Results for sheets that contain selenium: mean nearest-neighbour distance, effective hole mass and layer spacing

Calculated values of mean nearest-neighbour distance, effective hole mass and layer spacing follow for 6 sheets that contain selenium. Method: optB88-vdW. Program: CP2K.

```
crystal      form  mean nearest-neighbour distance (Å)  hole mass (mₑ)  layer spacing (Å)
Al2SeS   3 layers                                 2.40            4.66             8.0583
WSe2     2 layers                                 2.56            1.25             6.6867
HfSeS    3 layers                                 2.59            0.20             6.0672
PtSnSe4  2 layers                                 2.59            0.45             5.8074
Hf3Se5S  2 layers                                 2.63            0.21             6.2115
HfSe2    4 layers                                 2.68            0.19             6.2350
```

HfSe2 has the largest mean nearest-neighbour distance in the table, at 2.68 Å. Al2SeS has the smallest, at 2.40 Å. In most cases, a larger mean nearest-neighbour distance goes with a smaller effective hole mass. Hf3Se5S and HfSeS go against this. Hf3Se5S has the larger mean nearest-neighbour distance (2.63 Å against 2.59 Å), yet its effective hole mass is larger: 0.21 mₑ against 0.20 mₑ.